## Substitution energy, density of states near the Fermi level and maximum atomic spin moment of manganese-doped crystals that contain silicon

The entries in the table are the substitution energy, density of states near the Fermi level and maximum atomic spin moment of 17 manganese-doped crystals that contain silicon, computed with PBEsol in the unnamed code.

```
crystal,crystal structure,defect,substitution energy (eV),DOS within 0.4 eV of the Fermi level (states/eV per atom),max. spin moment of an atom (μB)
ZrTiCoSi2,I-4m2,"Mn-doped, cell of 25 atoms",2.99,0.80,3.8
WSi2,I4/mmm,"Mn-doped, cell of 27 atoms",1.88,0.24,3.1
HfTiSi2Ge2,F222,"Mn-doped, cell of 36 atoms",1.80,0.35,1.6
TiNbSi4,F222,"Mn-doped, cell of 36 atoms",1.77,0.34,1.2
Ti2NbSi2,P4/mbm,"Mn-doped, cell of 30 atoms",1.74,0.53,1.8
TiVSi4,Amm2,"Mn-doped, cell of 36 atoms",1.71,0.48,1.3
MoSi2,I4/mmm,"Mn-doped, cell of 27 atoms",0.95,0.18,0.5
CoNi3Si4,Pm,"Mn-doped, +2% biaxial strain in the (100) plane, cell of 32 atoms",0.68,0.33,0.6
SiGe2C,P3m1,"Mn-doped, cell of 32 atoms",0.63,0.17,3.3
NiRuSi,Pm,"Mn-doped, cell of 24 atoms",0.50,0.71,2.6
LaFeSi,P4/nmm,"Mn-doped, cell of 24 atoms",0.48,0.88,1.5
W3MoSi8,P2/m,"Mn-doped, cell of 24 atoms",0.45,0.18,0.7
NiSi2,fluorite,"Mn-doped, cell of 24 atoms",0.36,0.29,3.2
CrWSi4,C2/m,"Mn-doped, cell of 36 atoms",0.21,0.20,0.3
Fe11Si5,Pm-3m,"Mn-doped, cell of 32 atoms",0.11,0.77,2.6
CoSi,CsCl type,"Mn-doped, cell of 32 atoms",0.00,0.66,3.3
CuRh2Si,Heusler,"Mn-doped, cell of 32 atoms",-0.12,0.42,3.5
```

Of the crystals listed, Mn-doped ZrTiCoSi2 has the highest substitution energy, 2.99 eV, and Mn-doped CuRh2Si the lowest, −0.12 eV. No clear trend links the maximum atomic spin moment to the substitution energy among the entries listed. The defects considered here are neutral, and their energies refer to atoms exchanged with the pure elements.